## Computed refractive index, mean nearest-neighbour distance and birefringence: crystals of space group I-4 that contain sulfur

Listed below are 10 crystals of space group I-4 that contain sulfur together with their refractive index, mean nearest-neighbour distance and birefringence. All values were calculated with PBEsol using the unnamed code. Calculations of this kind do not show whether all of these crystals can be made. Some of them exist only on paper.

```
crystal,long-wavelength refractive index,mean nearest-neighbour distance (Å),"birefringence, extraordinary less ordinary index"
AlGaS5,2.962,2.306,-0.66
AlAg2BS4,2.654,2.118,-0.10
GeSnS4,2.460,2.258,0.08
InPS4,2.448,2.126,0.07
Na2CuPS4,2.391,2.298,-0.10
LiAl2AgS4,2.291,2.312,-0.03
Li2GaInS4,2.256,2.338,0.07
Na2BeSnS4,2.243,2.310,0.02
Na2GaInS4,2.166,2.424,0.01
K2GaInS4,2.163,2.514,-0.08
```

A tendency can be seen for the refractive index to be lower in crystals whose mean nearest-neighbour distance is larger. This does not hold for every pair. AlGaS5 has a larger mean nearest-neighbour distance than InPS4 (2.306 Å against 2.126 Å), but a higher refractive index (2.962 against 2.448). A steady rise in mean nearest-neighbour distance is seen down the group: Li2GaInS4 2.338 Å, Na2GaInS4 2.424 Å, K2GaInS4 2.514 Å.